# Calculated gap between filled and empty levels and defect formation energy of point defects in crystals that contain germanium

Consider the 6 point defects in crystals that contain germanium in the table below, whose gap between filled and empty levels and defect formation energy have been obtained from rVV10 calculations run in the unnamed plane-wave code.

| crystal | crystal structure | defect | gap between filled and empty levels (eV) | defect formation energy (eV) |
|---|---|---|---|---|
| Ge4TeSeS2 | Pm | S vacancy (site 1 of 2), cell of 31 atoms | 0.38 | 2.4 |
| Ge2Sn2Se3S | Pm | Ge vacancy (site 2 of 4), cell of 31 atoms | 0.04 | 1.6 |
| Ge7SnSe7S | Pm | Se vacancy (site 4 of 7), cell of 31 atoms | 0.56 | 1.5 |
| GeBi2Sb2Te7 | P3m1 | Te-on-Bi antisite (site 2 of 2), cell of 36 atoms | 0.00 | 1.3 |
| Ge8Te3Se3S2 | Pm | Ge vacancy (site 5 of 8), cell of 31 atoms | 0.00 | 1.0 |
| Ge2BiSbTe5 | R3m | F interstitial, cell of 37 atoms | 0.00 | -2.1 |

The gap between filled and empty levels and the defect formation energy tend to rise together: where the gap between filled and empty levels is larger, the defect formation energy is usually higher too. The Se vacancy in Ge7SnSe7S and the S vacancy in Ge4TeSeS2 go against this tendency. The Se vacancy in Ge7SnSe7S has the larger gap between filled and empty levels (0.56 eV against 0.38 eV), yet its defect formation energy is lower: 1.5 eV against 2.4 eV.

In what follows the defects are neutral, and the energies assume that atoms are exchanged with the pure elements.